Computed elastic constant C13, longitudinal speed of sound and Debye temperature across crystals that contain zinc

For 16 crystals that contain zinc, the elastic constant C13, longitudinal speed of sound and Debye temperature shown below come from calculations with SevenNet-l3i5, run in SevenNet. Of all the numbers in the table, only the mean atomic mass is fixed by the formula instead of calculated.

```
crystal,structure,mean atomic mass (u),C13 (GPa),longitudinal speed of sound (km/s),elastic Debye temperature (K)
ZnSiN2,P3m1,30.4,101.04,7.825,622
Ta2ZnO6,P4_2/mnm,58.1,137.99,5.921,447
Zn4AlInO7,P6_3/mmc,39.6,102.04,6.220,438
ScZn4InO7,P6_3/mmc,41.0,83.56,6.116,425
Zn2CuO3,I4/mmm,40.4,154.82,5.977,425
Zn3Ga2O6,R3m,39.2,101.85,6.178,418
ZnCd4O5,R-3m,59.5,103.47,4.913,318
Zn7SeS6,R3m,52.1,41.56,5.046,317
Mg2ZnCdSe4,P4/mmm,67.8,45.69,4.498,288
Zn3Cu2O5,R3m,40.3,99.06,5.169,247
Zn4Te2SeS,P4/mmm,78.5,42.10,3.850,242
MgZnCdSe3,P3m1,73.2,31.84,3.927,216
Zn4TeSe3,P3m1,78.3,32.55,3.846,216
ZnHgS2,P3m1,82.5,39.26,3.743,210
Zn4Te3Se,P3m1,90.4,27.07,3.676,208
Ho2ZnPd,P4/mmm,125.4,65.18,3.326,171
```

By and large, the higher the Debye temperature, the higher the elastic constant C13. ZnSiN2 and Zn2CuO3 go against this tendency. ZnSiN2 has the higher Debye temperature (622 K against 425 K), yet its elastic constant C13 is lower than that of Zn2CuO3: 101.04 GPa compared with 154.82 GPa. Zn2CuO3 tops the list for elastic constant C13 with 154.82 GPa, while Zn4Te3Se comes last with 27.07 GPa.